# Effective hole mass, minimum direct gap and effective electron mass in crystals of two elements

I ran TASK calculations in VASP 6.6.1 for 11 crystals of two elements, and the table collects the resulting effective hole mass, minimum direct gap and effective electron mass. The structures themselves come from an earlier relaxation with HSE06. I include the mean atomic mass for reference. It depends only on the formula.

```
crystal,structure,hole mass (mₑ),mean atomic mass (u),minimum direct gap (eV),electron mass (mₑ)
PbTe,rock salt,0.142,167,1.73,0.18
GaAs,wurtzite,0.184,72,1.51,0.08
BeSe,zinc blende,0.380,44,6.36,0.34
HfS2,Pca2_1,0.412,81,2.27,0.79
CdS,zinc blende,0.438,72,2.60,0.21
CdP2,Pna2_1,0.548,58,2.43,0.56
SiC,P6_3mc,0.594,20,4.16,0.33
MgSe,wurtzite,0.723,52,5.06,0.26
HfO2,Pca2_1,1.954,70,6.02,1.98
Nb2O5,C2/m,1.982,38,3.94,0.68
CaF2,fluorite,2.135,26,10.46,2.22
```

If I sort the table by effective electron mass, CaF2 comes out on top at 2.22 mₑ and GaAs at the bottom at 0.08 mₑ. I see a general tendency for the effective hole mass to be larger when the effective electron mass is larger. It is a tendency, not a law. HfS2 and MgSe break the pattern. With 0.79 mₑ, HfS2 has the larger effective electron mass (against 0.26 mₑ for MgSe), while its effective hole mass of 0.412 mₑ is smaller than the 0.723 mₑ of MgSe. A second exception involves BeSe and CdS: BeSe has the larger effective electron mass (0.34 mₑ against 0.21 mₑ), yet its effective hole mass of 0.380 mₑ is smaller than the 0.438 mₑ of CdS.